Exercise: maximum atomic spin moments for a set of crystals of four elements

The maximum atomic spin moments of 10 crystals of four elements appear in the table that follows. They come from calculations with r2SCAN, carried out in VASP 6.6.1. Before these calculations were made, each structure was relaxed using PBE+U. The mean atomic mass column is obtained from the formula alone, not from the computed results. Calculations of this kind do not show whether all of these crystals can be made, and some of them exist only on paper.

```
crystal	structure	max. spin moment of an atom (μB)	mean atomic mass (u)
LiVPd2O4	P4/nmm	1.9	41.84
Rb3MnNi2F9	P6_3/mmc	4.6	39.98
LiNiRuO4	P2_1	1.9	32.96
CdCo2As2O8	Fddd	2.7	39.09
Mg2NiRhO5	Cc	1.7	32.25
FeRuP6O18	P-1	4.2	24.26
TlFeSi3O8	P-1	4.1	36.34
BaMn4Fe3O12	Im-3	4.0	35.83
AlFeNiO4	Imma	4.1	29.36
MnZn7Ge4O16	P-1	4.5	37.83
```

The mean atomic mass does not follow the maximum atomic spin moment in any obvious way here. No crystal in the table exceeds the maximum atomic spin moment of Rb3MnNi2F9, which is 4.6 μB, and none falls below that of Mg2NiRhO5, which is 1.7 μB. Splitting the table, the mean maximum atomic spin moment is 4.4 μB for the 3 crystals that contain manganese and 2.9 μB for the remaining ones.